**Longitudinal speed of sound, minimum direct gap and minimum optical phonon frequency of crystals of three elements**

This table holds the calculated longitudinal speed of sound, minimum direct gap and minimum optical phonon frequency of 14 crystals of three elements. The calculations were done in GPAW 26.7.0 at the PBEsol level. The mean atomic mass in the table is not a calculated result. It follows directly from the formula.

```
crystal          structure  longitudinal speed of sound (km/s)  mean atomic mass (u)  minimum direct gap (eV)  min. optical phonon at Γ (cm⁻¹)
CsLaTe2               R-3m                                 3.0                 131.8                    1.934                             51.2
KTlI2                P-3m1                                 2.1                 124.3                    2.762                             40.7
YNiBi         half-Heusler                                 4.3                 118.9                    0.837                            153.0
AlCuTe2             Pmn2_1                                 4.0                  86.4                    0.239                             44.1
In3AsP2               Imm2                                 4.5                  80.2                    0.245                             56.2
Mg3Te2Se              P3m1                                 3.9                  67.8                    1.823                             31.9
Lu2Zr2O7             Fd-3m                                 6.3                  58.6                    2.296                             14.3
Cu3AgO2               R-3m                                 4.0                  55.1                    0.781                             79.8
ScIn2N3              P-3m1                                 6.8                  52.8                    1.228                            108.3
GeSnO3    cubic perovskite                                 6.7                  47.9                    2.392                           −240.0
Al6As5P                 Cm                                 6.1                  47.3                    1.567                             72.8
NaAlGe        half-Heusler                                 5.4                  40.9                    0.235                            237.1
SnSiO4               I-4m2                                 7.4                  35.1                    2.792                            148.9
Li2HCl                R-3m                                 6.3                  12.6                    3.882                            231.3
```

The longitudinal speed of sound is highest for SnSiO4 (7.4 km/s) and lowest for KTlI2 (2.1 km/s). The mean atomic mass and the longitudinal speed of sound tend to move in opposite directions: where the mean atomic mass is higher, the longitudinal speed of sound is usually lower. YNiBi and Mg3Te2Se go against this tendency. With a mean atomic mass of 118.9 u, YNiBi is above Mg3Te2Se (67.8 u), while the longitudinal speed of sound of YNiBi, 4.3 km/s, is higher than that of Mg3Te2Se, 3.9 km/s. The 3 crystals that contain tellurium have a mean longitudinal speed of sound of 3.6 km/s, while the others average 5.4 km/s. In this table, imaginary phonon frequencies are listed as negative values. If you see one, the structure is not stable in the form it was computed in.